Minimum direct gaps for crystals that contain aluminium

Calculated values of minimum direct gaps are reported here for 11 crystals that contain aluminium. They were obtained with VASP 6.6.1 at the mBJ level. All calculations used structures that had been relaxed beforehand with PBEsol. The mean atomic mass listed in the table is not a calculated quantity but follows directly from the chemical formula.

| crystal | structure | mean atomic mass (u) | minimum direct gap (eV) |
|---|---|---|---|
| AlB5N6 | R3 | 14 | 7.135 |
| MgZrAl2O6 | P4/mmm | 27 | 3.476 |
| ScAl2InN4 | Pm | 34 | 3.323 |
| AlSbO4 | P3_221 | 35 | 4.901 |
| AlGa2InO6 | R3 | 38 | 4.736 |
| GaAlP2 | P3m1 | 40 | 2.521 |
| Al2AsP | P3m1 | 40 | 2.643 |
| AlGaInN3 | P3m1 | 42 | 1.756 |
| AlGaIn2N4 | Pc | 48 | 1.936 |
| AlBiO3 | R-3c | 57 | 3.474 |
| AlIn2AsP2 | Imm2 | 66 | 1.971 |

AlB5N6 shows the largest minimum direct gap of all entries, 7.135 eV. At the other end of the range lies AlGaInN3, with 1.756 eV. Crystals with a larger minimum direct gap generally have a lower mean atomic mass, although the trend is not without exceptions. The trend does not hold for AlBiO3 and GaAlP2. The minimum direct gap is larger for AlBiO3 (3.474 eV) than for GaAlP2 (2.521 eV), but the mean atomic mass of AlBiO3, 57 u, is higher than the 40 u of GaAlP2. Taking the 3 entries that contain phosphorus separately, we obtain a mean minimum direct gap of 2.378 eV, against 3.842 eV for the rest of the table. MgZrAl2O6 (3.476 eV) and AlBiO3 (3.474 eV) differ little in minimum direct gap. Their mean atomic masses, 27 u and 57 u, are however clearly distinct.